Point defects in crystals that contain lead: distance to the site's neighbours and change in volume per atom

Calculations with MACE-MPA-0 in MACE 0.3.16 supplied the distance to the site's neighbours and change in volume per atom for the 20 point defects in crystals that contain lead listed here.

<table>
<tr><th>crystal</th><th>crystal structure</th><th>defect</th><th>mean distance to neighbours (Å)</th><th>change in volume (%)</th></tr>
<tr><td>ZrTiPb2O6</td><td>P4mm</td><td>16.7% P</td><td>2.49</td><td>14.1</td></tr>
<tr><td>Ba2PbO4</td><td>I4/mmm</td><td>5% F</td><td>2.56</td><td>1.8</td></tr>
<tr><td>BaHf2PbO6</td><td>Pmm2</td><td>16.7% N</td><td>2.18</td><td>1.6</td></tr>
<tr><td>Sn2PbSe2S</td><td>P3m1</td><td>25% Bi</td><td>2.95</td><td>1.5</td></tr>
<tr><td>Ca3PbO</td><td>Pm-3m</td><td>Mn-doped, cell of 40 atoms</td><td>3.48</td><td>1.0</td></tr>
<tr><td>ZrTaPb2O6</td><td>P4/mmm</td><td>8.33% N</td><td>1.92</td><td>0.6</td></tr>
<tr><td>SnPbTe2</td><td>R-3m</td><td>14.3% Tl</td><td>3.34</td><td>0.5</td></tr>
<tr><td>SrRu2PbO6</td><td>Imm2</td><td>16.7% N</td><td>1.83</td><td>0.2</td></tr>
<tr><td>MgPbO3</td><td>R3c</td><td>Ga-doped, cell of 40 atoms</td><td>2.06</td><td>0.0</td></tr>
<tr><td>SnPbSeS</td><td>R3m</td><td>14.3% N</td><td>2.87</td><td>-0.1</td></tr>
<tr><td>ScNbPb2O6</td><td>Amm2</td><td>8.33% N</td><td>2.19</td><td>-0.1</td></tr>
<tr><td>PbSe</td><td>rock salt</td><td>S-doped, cell of 32 atoms</td><td>3.06</td><td>-0.6</td></tr>
<tr><td>Pb2SeS</td><td>Pm</td><td>12.5% As</td><td>3.00</td><td>-0.6</td></tr>
<tr><td>Ag2PbO2</td><td>C2/c</td><td>25% N</td><td>2.19</td><td>-0.8</td></tr>
<tr><td>Sc2SnPbO6</td><td>R3</td><td>Ti-doped, cell of 30 atoms</td><td>2.03</td><td>-1.0</td></tr>
<tr><td>PbTiO3</td><td>I4/m</td><td>In-doped, cell of 40 atoms</td><td>2.21</td><td>-1.0</td></tr>
<tr><td>Rh3Pb2Se2</td><td>R-3m</td><td>Mn-doped, cell of 28 atoms</td><td>2.88</td><td>-1.5</td></tr>
<tr><td>BaPbSeS</td><td>R3m</td><td>Ca-doped, cell of 28 atoms</td><td>2.99</td><td>-1.6</td></tr>
<tr><td>TaPbSe2</td><td>P-6m2</td><td>25% As</td><td>3.36</td><td>-1.9</td></tr>
<tr><td>Si2PbN4</td><td>I-42d</td><td>Al-doped, cell of 28 atoms</td><td>1.89</td><td>-4.4</td></tr>
</table>

Of all the entries, Mn-doped Ca3PbO shows the largest distance to the site's neighbours and SrRu2PbO6 with 16.7% N the smallest: 3.48 Å against 1.83 Å. In this table, the distance to the site's neighbours and the change in volume per atom show no clear relation to each other. Those 7 crystals that contain selenium average 3.02 Å in distance to the site's neighbours, while the remaining ones average 2.34 Å.